The table lists the mean nearest-neighbour distance and density of 8 crystals of space group P-31m, calculated with PBEsol in GPAW.

```
crystal	mean nearest-neighbour distance (Å)	density (g/cm³)
Mn2FeP6C6	1.714	2.81
CdAs2O6	1.903	5.92
V2N	1.977	6.24
Ge6O	2.297	6.34
Fe2N	1.894	7.65
Nb6C5S	2.227	7.71
Nb6AsC5	2.238	7.98
Zr10ZnCdPb6	2.881	9.96
```

In most cases, a crystal with a higher density also has a larger mean nearest-neighbour distance. Fe2N and V2N are an exception. With 7.65 g/cm³ against 6.24 g/cm³, Fe2N has the higher density, yet its mean nearest-neighbour distance of 1.894 Å is smaller than the 1.977 Å of V2N. The density ranges from 2.81 g/cm³ for Mn2FeP6C6 to 9.96 g/cm³ for Zr10ZnCdPb6.